The table below lists the bulk modulus, volume per atom and longitudinal speed of sound of 13 crystals of space group Pmmm, all calculated with PET-OMat-S in UPET.

```
crystal,bulk modulus (GPa),volume per atom (Å³),longitudinal speed of sound (km/s)
CaLaSn5Pb,46,28.112,3.1
Ti4Al7Pt,117,15.773,6.4
GaNi2Cu2Ag3,124,14.066,4.3
TiNbAl2,126,16.545,6.5
MnZnPd2,133,14.769,4.5
Ta3Ge5,138,17.100,4.5
Fe7Ni,141,11.513,5.4
ZrNbNi2Si4,144,14.363,5.5
MnFeCoPd,160,13.365,5.3
AlAgPtRh,174,15.175,4.5
CoNiPdPt,176,13.299,4.7
Nb3WO8,229,12.310,7.2
NbCoNiIr,234,13.347,5.7
```

Looking down the bulk modulus column, the largest value belongs to NbCoNiIr (234 GPa) and the smallest to CaLaSn5Pb (46 GPa). Crystals with a higher bulk modulus mostly have a smaller volume per atom. Not every pair follows this. Although Ta3Ge5 has a higher bulk modulus than GaNi2Cu2Ag3 (138 GPa against 124 GPa), its volume per atom is larger (17.100 Å³ against 14.066 Å³). Averaged over the 3 crystals that contain cobalt, the bulk modulus is 190 GPa, against 137 GPa for the remaining crystals.